The distance to the site's neighbours and density of states near the Fermi level of point defects in crystals that contain tin from calculation

For 10 point defects in crystals that contain tin I computed the distance to the site's neighbours and density of states near the Fermi level with PBEsol. The calculations were carried out in GPAW, and the table summarizes the results.

| crystal | crystal structure | defect | mean distance to neighbours (Å) | DOS within 0.4 eV of the Fermi level (states/eV per atom) |
|---|---|---|---|---|
| Si4GeSn2C5 | Cm | 12.5% B | 1.74 | 0.08 |
| Si3Ge4Sn | R3m | In-doped, cell of 32 atoms | 2.56 | 0.09 |
| SiGe3Sn2 | P3m1 | 25% In | 2.63 | 0.18 |
| SnTeSe | – | 14.3% As, sheet | 2.68 | 0.40 |
| SiGe3Sn4 | P3m1 | 6.25% In, +3% biaxial strain in the (0001) plane | 2.68 | 0.17 |
| GeSnSe4 | – | 16.7% Sb, sheet | 2.69 | 0.22 |
| GeSn | zinc blende | Sb-doped, cell of 32 atoms | 2.69 | 0.14 |
| SnTe2 | Pa-3 | As-doped, cell of 24 atoms | 2.78 | 0.31 |
| CuAuSn8 | C222 | 12.5% Sb | 2.95 | 0.43 |
| Li5AlAgSn | R3m | Mg-doped, cell of 32 atoms | 3.04 | 0.32 |

I observe a general tendency for the distance to the site's neighbours to be larger in crystals whose density of states near the Fermi level is higher, with some exceptions. An exception is SiGe3Sn2 with 25% In: its density of states near the Fermi level of 0.18 states/eV per atom is higher than that of Sb-doped GeSn (0.14 states/eV per atom), but its distance to the site's neighbours is smaller, 2.63 Å compared with 2.69 Å. I also find the opposite behaviour for SnTeSe with 14.3% As and GeSnSe4 with 16.7% Sb, where the higher density of states near the Fermi level belongs to SnTeSe with 14.3% As (0.40 states/eV per atom, compared with 0.22 states/eV per atom for GeSnSe4 with 16.7% Sb) but the distance to the site's neighbours of SnTeSe with 14.3% As, 2.68 Å, is smaller than the 2.69 Å obtained for GeSnSe4 with 16.7% Sb.